Below are the density and volume per atom of 8 crystals of three elements. Each value was computed with r2SCAN in the unnamed code.

```
crystal   structure  density (g/cm³)  volume per atom (Å³)
Th2AlAu3      P-6m2             13.1                 22.84
AlWSe4         Cmmm              6.5                 22.47
Na2MoO4      spinel              3.7                 13.31
ZrSn3O8          Cm              5.6                 14.26
Pb4Se5S3         Cm              6.4                 28.52
VSiC2        P6_3mc              3.9                 10.96
KNbO3          C2/m              3.8                 15.82
ScAsO4     I4_1/amd              4.4                 11.53
```

With some exceptions, the crystals with larger volumes per atom are also those with higher densities. Na2MoO4 and VSiC2 run against this tendency. Although the volume per atom of Na2MoO4 is larger, 13.31 Å³ as against 10.96 Å³, its density (3.7 g/cm³) is lower than that of VSiC2 (3.9 g/cm³). In the same way, the density of KNbO3 (3.8 g/cm³) is lower than that of ScAsO4 (4.4 g/cm³), even though KNbO3 has the larger volume per atom of the two (15.82 Å³ and 11.53 Å³ respectively). Density equals mean atomic mass over volume per atom. The factor 1.6605 converts u/Å³ into g/cm³. No crystal in the table exceeds the volume per atom of Pb4Se5S3, which is 28.52 Å³, and none falls below that of VSiC2, which is 10.96 Å³.